Calculated mean nearest-neighbour distance, band gap and formation energy of crystals of space group R3

We calculated the mean nearest-neighbour distance, band gap and formation energy of 13 crystals of space group R3 with PBE+D3(BJ), using VASP. The results are given in the table.

```json
[
  {"crystal": "InBSb2", "mean nearest-neighbour distance (Å)": 2.269, "band gap (eV)": 0.0, "formation energy (eV/atom)": 0.3869},
  {"crystal": "InBN2", "mean nearest-neighbour distance (Å)": 1.635, "band gap (eV)": 0.0, "formation energy (eV/atom)": -0.1404},
  {"crystal": "VRhGe2Te6", "mean nearest-neighbour distance (Å)": 2.595, "band gap (eV)": 0.0, "formation energy (eV/atom)": -0.1763},
  {"crystal": "Pt3TeSe5", "mean nearest-neighbour distance (Å)": 2.546, "band gap (eV)": 0.0, "formation energy (eV/atom)": -0.3751},
  {"crystal": "Sn3Se5S", "mean nearest-neighbour distance (Å)": 2.671, "band gap (eV)": 0.5, "formation energy (eV/atom)": -0.3925},
  {"crystal": "Mg2SiSe6S", "mean nearest-neighbour distance (Å)": 2.326, "band gap (eV)": 0.9, "formation energy (eV/atom)": -0.5333},
  {"crystal": "BiSb3I12", "mean nearest-neighbour distance (Å)": 3.029, "band gap (eV)": 2.0, "formation energy (eV/atom)": -0.6982},
  {"crystal": "YSbI6", "mean nearest-neighbour distance (Å)": 3.019, "band gap (eV)": 2.5, "formation energy (eV/atom)": -1.2121},
  {"crystal": "YBiI6", "mean nearest-neighbour distance (Å)": 3.031, "band gap (eV)": 2.8, "formation energy (eV/atom)": -1.2702},
  {"crystal": "SnSb2O6", "mean nearest-neighbour distance (Å)": 2.047, "band gap (eV)": 1.3, "formation energy (eV/atom)": -1.3133},
  {"crystal": "HfCdBr6", "mean nearest-neighbour distance (Å)": 2.642, "band gap (eV)": 2.8, "formation energy (eV/atom)": -1.4231},
  {"crystal": "MgSO", "mean nearest-neighbour distance (Å)": 1.859, "band gap (eV)": 2.1, "formation energy (eV/atom)": -1.5684},
  {"crystal": "Hf3SeS5", "mean nearest-neighbour distance (Å)": 2.548, "band gap (eV)": 0.8, "formation energy (eV/atom)": -1.6362}
]
```

Crystals that contain iodine (3 of them) have a mean band gap of 2.4 eV, compared with 0.8 eV for the others. Crystals with a higher formation energy mostly have a smaller band gap. YSbI6 and Hf3SeS5 go against this tendency. The formation energy of YSbI6 is higher (-1.2121 eV/atom against -1.6362 eV/atom), yet its band gap is larger (2.5 eV against 0.8 eV). YBiI6 and MgSO likewise depart from the trend. Of the two, YBiI6 has the higher formation energy (-1.2702 eV/atom and -1.5684 eV/atom). The band gap of YBiI6 (2.8 eV) is nonetheless larger than that of MgSO (2.1 eV).